The table below lists the lattice parameter c and density of 7 crystals of space group I-4, all calculated with N12 in VASP.

\begin{tabular}{lrr}
\hline
crystal & c (Å) & density (g/cm³) \\
\hline
AlAgSiS4 & 9.378 & 3.2 \\
Al2AgAuS4 & 10.400 & 4.9 \\
Zr2TiGeO8 & 10.448 & 5.7 \\
Zr2SiGeO8 & 10.480 & 5.7 \\
Zr2GeSnO8 & 10.525 & 6.4 \\
LiGa2AgSe4 & 10.911 & 5.0 \\
CaMgInAgSe4 & 11.736 & 4.4 \\
\hline
\end{tabular}

CaMgInAgSe4 has the largest lattice parameter c in the table at 11.736 Å, and AlAgSiS4 the smallest at 9.378 Å. Density and lattice parameter c show no clear connection in this set of crystals.